### Computed density, band gap and lattice parameter a of crystals of space group Pa-3 that contain oxygen

We calculate the density, band gap and lattice parameter a of 11 crystals of space group Pa-3 that contain oxygen with r2SCAN, using the unnamed plane-wave code, and collect the results below. The calculations do not produce the mean atomic mass. The formula determines it.

```
crystal	mean atomic mass (u)	density (g/cm³)	band gap (eV)	a (Å)
HgO2	77.53	9.34	0.00	5.489
CdO2	48.14	6.39	1.90	5.313
NbO2	41.63	6.43	0.00	5.053
TaO2	70.98	11.02	0.00	5.044
WO2	71.95	11.68	0.00	4.969
IrO2	74.74	12.81	0.00	4.881
ZnO2	32.46	5.59	2.88	4.873
RuO2	44.36	7.80	0.00	4.838
MgO2	18.77	3.31	4.69	4.834
GeO2	34.88	6.72	1.92	4.694
SiO2	20.03	4.55	5.37	4.443
```

The lattice parameter a ranges from 4.443 Å for SiO2 up to 5.489 Å for HgO2. A higher mean atomic mass usually goes with a larger lattice parameter a in this set.

One exception is IrO2 compared with CdO2. Its mean atomic mass is higher (74.74 u against 48.14 u), while its lattice parameter a is smaller (4.881 Å against 5.313 Å). NbO2 and WO2 form another counterexample. WO2 carries the higher mean atomic mass of the two, 71.95 u to 41.63 u, yet WO2 ends up with a smaller lattice parameter a, 4.969 Å versus 5.053 Å. Down the group, the lattice parameter a grows steadily: ZnO2 4.873 Å, CdO2 5.313 Å, HgO2 5.489 Å.